The following data cover 7 crystals of two elements. Their longitudinal speed of sound, density and heat capacity at 300 K were calculated with PBEsol, using VASP 6.6.1.

```
crystal             longitudinal speed of sound (km/s)  density (g/cm³)  isobaric heat capacity at 300 K (J/(K·mol of atoms))
InAg3 (Cu3Au type)                                3.69             10.3                                                 25.84
PdTe2 (CdI2 type)                                 3.63              8.4                                                 24.93
Ta3Mo (Fm-3m)                                     4.52             15.6                                                 24.90
Cu3Pt (Cu3Au type)                                4.64             13.0                                                 24.41
Li3Ag (Cu3Au type)                                3.66              3.3                                                 23.29
Li3Al2 (R-3m)                                     7.50              1.6                                                 22.14
Ge5C3 (P-43m)                                     6.71              5.8                                                 19.30
```

Crystals with a higher heat capacity at 300 K tend to have a lower longitudinal speed of sound. Compare Ta3Mo with Li3Ag: the heat capacity at 300 K is 24.90 J/(K·mol of atoms) for Ta3Mo and 23.29 J/(K·mol of atoms) for Li3Ag, so higher for Ta3Mo, whereas the longitudinal speed of sound of Ta3Mo, 4.52 km/s, is higher than that of Li3Ag, 3.66 km/s. The values of heat capacity at 300 K span the interval between Ge5C3, with 19.30 J/(K·mol of atoms), and InAg3, with 25.84 J/(K·mol of atoms).